Table of calculated bulk modulus, effective electron mass and formation energy for crystals that contain oxygen

The following table summarizes the bulk modulus, effective electron mass and formation energy calculated for 6 crystals that contain oxygen, where every calculation used revPBE in the unnamed plane-wave code.

```
crystal            structure  bulk modulus (GPa)  electron mass (mₑ)  formation energy (eV/atom)
Li3AlGa2O6              C2/m              122.51               0.430                       −2.05
BaBe3O4                P-62c              125.44               0.492                       −2.57
Li3Al2GaO6              C2/m              128.34               0.490                       −2.30
BaTaAlPbO6             F-43m              156.86               0.454                       −2.42
TaAlPb2O6              Fm-3m              163.16               0.282                       −2.03
ScAlO3      cubic perovskite              191.48               0.653                       −2.65
```

Among the crystals in the table, TaAlPb2O6 has the highest formation energy (−2.03 eV/atom), whereas ScAlO3 has the lowest (−2.65 eV/atom). Across the table, the formation energy generally runs opposite to the effective electron mass: where the effective electron mass is larger, the formation energy is usually lower. For Li3Al2GaO6 and BaTaAlPbO6 the tendency does not hold. With 0.490 mₑ, the effective electron mass of Li3Al2GaO6 is larger than the 0.454 mₑ of BaTaAlPbO6, yet its formation energy, −2.30 eV/atom, is higher than −2.42 eV/atom. These calculations do not establish that all of the crystals can be made. Some of them exist only on paper.